## Table of ionisation energy and electron affinity for films that contain lead

The following table gives the ionisation energy and electron affinity for 12 films that contain lead. The values are results of PBE calculations run in VASP 6.6.1. Prior to these calculations, the structures had been relaxed with PBEsol.

| crystal | crystal structure | film | ionisation energy (eV) | electron affinity (eV) |
|---|---|---|---|---|
| CdPbO2(010) | P2_1/m | 8.0 Å | 5.1 | 2.98 |
| Cd2Pb3Te5(100) | C2/m | 19.2 Å | 4.8 | 4.38 |
| Pb3Te2S(100) | I4/mmm | 8.9 Å | 4.7 | 3.95 |
| GePb4Te4Se(11-20) | R3m | 4.4 Å | 4.6 | 3.66 |
| Pb2TeS(010) | C2/m | 17.6 Å | 4.6 | 3.80 |
| Pb3SeS2(11-20) | P-3m1 | 8.4 Å | 4.6 | 3.34 |
| SiGe2Pb(11-20) | P3m1 | 8.3 Å | 4.5 | 4.39 |
| SnPb4Se5(010) | R-3m | 8.6 Å | 4.5 | 3.66 |
| Pb4SeS3(11-20) | R-3m | 10.5 Å | 4.3 | 4.26 |
| PbS(001) | rock salt | 14.8 Å | 4.2 | 3.47 |
| SnPbSeS(11-20) | R3m | 6.3 Å | 4.2 | 3.89 |
| Pb6SeS5(100) | C2/m | 18.9 Å | 4.1 | 4.07 |

No clear relation between electron affinity and ionisation energy can be seen in this table.